### Calculated minimum direct gaps of crystals that contain boron

The 10 crystals that contain boron in the table are listed with their minimum direct gaps. These were obtained from calculations with G0W0@PBE in VASP. The crystal structures had been relaxed with rVV10 beforehand. The mean atomic mass requires no calculation beyond the formula.

```
crystal     structure  mean atomic mass (u)  minimum direct gap (eV)
GaB2PN2            Cm                  25.1                     2.60
BN                R3m                  12.4                     6.41
BP        zinc blende                  20.9                     4.29
BN           P6_3/mmc                  12.4                     5.19
AlB2PN2            Cm                  17.9                     2.64
BN           wurtzite                  12.4                    10.11
BN               Fmm2                  12.4                     6.23
AlB2AsN2           Cm                  25.3                     2.37
BN              P-6m2                  12.4                     6.18
BN          rock salt                  12.4                     6.72
```

The largest minimum direct gap belongs to BN (wurtzite) (10.11 eV), the smallest minimum direct gap to AlB2AsN2 (2.37 eV). A larger minimum direct gap generally goes with a lower mean atomic mass. BP and AlB2PN2 run against this tendency. BP has the larger minimum direct gap, 4.29 eV against 2.64 eV, but its mean atomic mass, 20.9 u, is higher than the 17.9 u of AlB2PN2. Of the crystals in the table, 3 contain phosphorus. Their mean minimum direct gap is 3.18 eV, against 6.17 eV for the remaining ones. Compare GaB2PN2 and AlB2PN2: minimum direct gap 2.60 eV and 2.64 eV, mean atomic mass 25.1 u and 17.9 u. The first pair is close, the second is not.